Density, band gap and mean nearest-neighbour distance of crystals that contain boron

I ran rev-vdW-DF2 calculations in VASP for 9 crystals that contain boron. The table gives their density, band gap and mean nearest-neighbour distance.

```
crystal	structure	density (g/cm³)	band gap (eV)	mean nearest-neighbour distance (Å)
B6P5N	P-62m	2.06	0.416	1.72
BSbAs2	P3m1	5.20	0.000	2.32
AlB3N4	Pm	3.15	2.743	1.54
AlBP2	Pmma	2.15	0.000	1.97
AlB2PN2	P3m1	3.23	0.000	1.73
AlGaB2As4	Pmm2	4.61	0.000	2.28
BSe	P-3m1	4.54	1.757	1.89
B2PN	Pmm2	2.22	1.299	1.56
AlBN2	R3m	3.30	3.210	1.65
```

Band gap and mean nearest-neighbour distance mostly move in opposite directions. Where the band gap is larger, the mean nearest-neighbour distance is usually smaller. Against this, BSe has a larger band gap than B6P5N (1.757 eV against 0.416 eV). Its mean nearest-neighbour distance, 1.89 Å, is larger than that of B6P5N, 1.72 Å. The mean band gap is 0.429 eV for the 4 crystals that contain phosphorus. It is 1.542 eV for all others.